For 6 crystals of space group R-3m that contain antimony, r2SCAN calculations in the unnamed code yield the Fermi velocity, formation energy and density of states near the Fermi level shown in the table.

| crystal | mean Fermi velocity (×10⁵ m/s) | formation energy (eV/atom) | DOS within 0.2 eV of the Fermi level (states/eV per atom) |
|---|---|---|---|
| GaInSb2 | 9.11 | 0.016 | 0.555 |
| Ga2SbP | 9.39 | 0.009 | 0.412 |
| InSb | 9.76 | −0.047 | 0.608 |
| In2SbP | 7.85 | −0.062 | 0.449 |
| Al2SbP | 8.93 | −0.147 | 0.332 |
| Cd2SbCl | 6.89 | −0.399 | 0.230 |

A higher formation energy usually goes with a higher Fermi velocity in this set. GaInSb2 and InSb go the other way. GaInSb2 has the higher formation energy, 0.016 eV/atom against −0.047 eV/atom, and still its Fermi velocity is lower, 9.11 ×10⁵ m/s against 9.76 ×10⁵ m/s. At 0.016 eV/atom, the formation energy of GaInSb2 is the highest in the set. Cd2SbCl has the lowest, −0.399 eV/atom.